**Elastic constant C12, density, lattice parameter a and elastic constant C11 across crystals with the bcc structure**

Using SevenNet-0 as implemented in SevenNet 0.13.0, we obtain the elastic constant C12, density, lattice parameter a and elastic constant C11 of 13 crystals with the bcc structure, shown in the table.

\begin{tabular}{lrrrr}
\hline
crystal & C12 (GPa) & density (g/cm³) & a (Å) & C11 (GPa) \\
\hline
K & 2.0 & 0.86 & 5.3309 & 2 \\
Na & 6.4 & 1.03 & 4.2048 & 8 \\
Li & 16.4 & 0.57 & 3.4282 & 20 \\
Ca & 18.9 & 1.60 & 4.3641 & 15 \\
Mg & 33.3 & 1.77 & 3.5722 & 31 \\
Sc & 43.3 & 3.01 & 3.6756 & 39 \\
Sb & 47.6 & 7.46 & 3.7841 & 54 \\
Bi & 52.5 & 10.92 & 3.9913 & 51 \\
Ag & 92.7 & 9.89 & 3.3082 & 82 \\
Au & 131.5 & 17.90 & 3.3183 & 114 \\
Nb & 156.7 & 8.43 & 3.3196 & 212 \\
Mo & 217.3 & 10.03 & 3.1673 & 321 \\
Mn & 219.4 & 8.27 & 2.8043 & 209 \\
\hline
\end{tabular}

A higher elastic constant C11 largely goes together with a smaller lattice parameter a, though not for every pair of crystals. The tendency does not hold for Sb and Li. With an elastic constant C11 of 54 GPa, Sb exceeds Li (20 GPa) in this respect, but its lattice parameter a of 3.7841 Å is larger than that of Li, which is 3.4282 Å. Another exception involves Bi and Mg. The elastic constant C11 of Bi is higher, at 51 GPa compared with 31 GPa, but its lattice parameter a of 3.9913 Å is larger than the 3.5722 Å of Mg. With 5.3309 Å, K tops the table in lattice parameter a, and Mn comes last with 2.8043 Å.